For 8 crystals that contain selenium, the table gives the mean nearest-neighbour distance, longitudinal speed of sound and density as calculated with HSE06 in VASP.

| crystal | structure | mean nearest-neighbour distance (Å) | longitudinal speed of sound (km/s) | density (g/cm³) |
|---|---|---|---|---|
| Ag2Se | Pn-3m | 2.4677 | 2.659 | 5.288 |
| Al2CuAuSe4 | I-4 | 2.4321 | 4.174 | 5.686 |
| GaBiSeO6 | P312 | 1.8797 | 6.065 | 6.986 |
| Mg2InAgSe4 | I-42m | 2.5918 | 3.968 | 4.480 |
| Ga4Si2SeS | I-4 | 2.4126 | 5.367 | 4.122 |
| AlCd2AgSe4 | I-42m | 2.4983 | 3.837 | 5.224 |
| Cd4TeSeS2 | I-4 | 2.6060 | 3.768 | 5.227 |
| Cd2SeS | P3m1 | 2.5795 | 3.892 | 5.119 |

In most cases, a crystal with a larger mean nearest-neighbour distance has a lower longitudinal speed of sound. Compare Mg2InAgSe4 with Ag2Se. The mean nearest-neighbour distance of Mg2InAgSe4 is larger (2.5918 Å against 2.4677 Å), while its longitudinal speed of sound is higher (3.968 km/s against 2.659 km/s). The longitudinal speed of sound ranges from 2.659 km/s for Ag2Se to 6.065 km/s for GaBiSeO6.